For each of 13 crystals of space group R-3m, the table lists the longitudinal speed of sound and Young's modulus. These are computed values, obtained with PBEsol as implemented in Quantum ESPRESSO 7.5.

| crystal | longitudinal speed of sound (km/s) | Young's modulus (GPa) |
|---|---|---|
| TiV2B6 | 11.262 | 603 |
| Ti2NbB6 | 10.671 | 584 |
| ScAl2GaN4 | 9.616 | 410 |
| TiTa2B6 | 7.987 | 584 |
| Ta2MoB6 | 7.291 | 484 |
| SrZrN2 | 7.280 | 284 |
| CuScO2 | 6.753 | 128 |
| Al2AsP | 6.483 | 126 |
| SrHfN2 | 6.167 | 295 |
| NaYO2 | 6.112 | 139 |
| NaRhO2 | 6.044 | 177 |
| LiYSe2 | 4.191 | 70 |
| RhPb | 3.596 | 96 |

Of the crystals in the table, TiV2B6 has the highest Young's modulus (603 GPa) and LiYSe2 the lowest (70 GPa). As a rule, the Young's modulus is higher where the longitudinal speed of sound is higher, though the rule is not strict. One exception is Al2AsP. Its longitudinal speed of sound is higher than that of NaRhO2 (6.483 km/s against 6.044 km/s), and still its Young's modulus, at 126 GPa, is lower than that of NaRhO2, at 177 GPa. If we separate the 4 crystals that contain boron from the rest, their mean Young's modulus is 564 GPa, against 192 GPa for the rest.